### Computed volume per atom and formation energy for crystals that contain germanium

This table gives calculated volume per atom and formation energy for 17 crystals that contain germanium. The calculations used PET-OMat-S and were run in UPET. As a quantity determined by the formula, the mean atomic mass is not among the calculated results.

```
crystal              mean atomic mass (u)  volume per atom (Å³)  formation energy (eV/atom)
Zr4Pd3PtGe4 (Pm)                       97                 17.39                      -0.928
HfTi3Si3Ge (Pm)                        60                 15.85                      -0.717
YNiGe3 (Cmmm)                          73                 18.24                      -0.585
Ni3Pd3Si2Ge (P-6)                      69                 13.06                      -0.566
Ir4Si3Ge (R3)                         116                 13.97                      -0.465
MgGeP2 (I-42d)                         40                 22.58                      -0.322
TiWGe (P-62m)                         101                 15.92                      -0.284
ZrTa5NiGe2 (Amm2)                     133                 17.18                      -0.278
Co2SiGe (P4/mmm)                       55                 11.66                      -0.233
Mn3Co2PtGe6 (Cmmm)                     76                 15.25                      -0.177
Fe6SiGe2 (P-62m)                       56                 12.33                      -0.166
MnCr3Co4Ge4 (C2/m)                     61                 12.24                      -0.129
GeBi2Te2Se2 (I-4m2)                   129                 31.61                      -0.105
SiGe3 (P-3m1)                          61                 22.89                       0.015
Si5Ge (C2/m)                           36                 20.89                       0.019
Si7GeSn12 (Pm)                         85                 29.82                       0.125
Si5GeC2 (Cmm2)                         30                 15.33                       0.289
```

No clear relation between the volume per atom and the mean atomic mass is apparent in this table. With almost equal volume per atom values of 15.25 Å³ and 15.33 Å³, Mn3Co2PtGe6 and Si5GeC2 nevertheless show distinctly different mean atomic mass values, 76 u and 30 u. Values of the volume per atom extend from 31.61 Å³ in the case of GeBi2Te2Se2 to 11.66 Å³ in the case of Co2SiGe.